For 8 films with (110) faces, the table reports the mean nearest-neighbour distance, work function and density of states near the Fermi level, computed at the PBE level in the unnamed plane-wave code.

| crystal | crystal structure | film | mean nearest-neighbour distance (Å) | work function (eV) | DOS within 0.2 eV of the Fermi level (states/eV per atom) |
|---|---|---|---|---|---|
| Hf3CN2(110) | I4/mmm | 9.2 Å | 2.1955 | 2.55 | 0.200 |
| LaC2(110) | I4/mmm | 16.8 Å | 1.7442 | 2.37 | 0.359 |
| Sn(110) | fcc | 5.1 Å | 3.1839 | 4.15 | 0.708 |
| ScAg2(110) | I4/mmm | 7.6 Å | 2.8864 | 3.98 | 0.821 |
| TiCo2Hg(110) | Heusler | 6.4 Å | 2.4689 | 4.54 | 0.850 |
| Mo(110) | bcc | 8.9 Å | 2.6591 | 4.61 | 0.970 |
| CoAu(110) | P4/mmm | 7.8 Å | 2.5747 | 4.87 | 1.392 |
| AlRu(110) | CsCl type | 4.2 Å | 2.5758 | 4.70 | 1.559 |

Crystals with a higher density of states near the Fermi level tend to have a larger work function as well, although the relation is not strict. One case that departs from this is LaC2(110), whose density of states near the Fermi level of 0.359 states/eV per atom exceeds the 0.200 states/eV per atom of Hf3CN2(110), while its work function of 2.37 eV is smaller than the 2.55 eV of Hf3CN2(110). CoAu(110) shows the largest work function in the set, 4.87 eV, while LaC2(110) shows the smallest, 2.37 eV.